## Young's modulus, maximum zone-centre phonon frequency without LO shift and Poisson's ratio for a set of crystals of three elements

Calculations with rVV10, carried out in the unnamed plane-wave code, provide the Young's modulus, maximum zone-centre phonon frequency without LO shift and Poisson's ratio of the 8 crystals of three elements listed in the table below.

| crystal | Young's modulus (GPa) | max. phonon at Γ, no LO shift (cm⁻¹) | Poisson's ratio |
|---|---|---|---|
| Ga4BiSb3 (I4mm) | 24 | 173 | 0.3716 |
| InSbSe3 (R3m) | 34 | 191 | 0.3499 |
| HfPdS4 (P2/m) | 55 | 327 | 0.2772 |
| GeSnF4 (P2_1) | 30 | 475 | 0.2709 |
| GeSnS2 (Pmn2_1) | 46 | 294 | 0.2535 |
| Zr2Te3Se (P-3m1) | 47 | 219 | 0.2358 |
| B2PN (C2/m) | 143 | 1216 | 0.2340 |
| Ge3As2P (C2/m) | 61 | 334 | 0.2247 |

As a general tendency, rather than a rule, the crystals with a higher maximum zone-centre phonon frequency without LO shift are those with a lower Poisson's ratio. Compared with Zr2Te3Se, HfPdS4 has the higher maximum zone-centre phonon frequency without LO shift (327 cm⁻¹ against 219 cm⁻¹) and nevertheless the higher Poisson's ratio (0.2772 against 0.2358), contrary to the tendency. The maximum zone-centre phonon frequency without LO shift ranges from 173 cm⁻¹ for Ga4BiSb3 to 1216 cm⁻¹ for B2PN.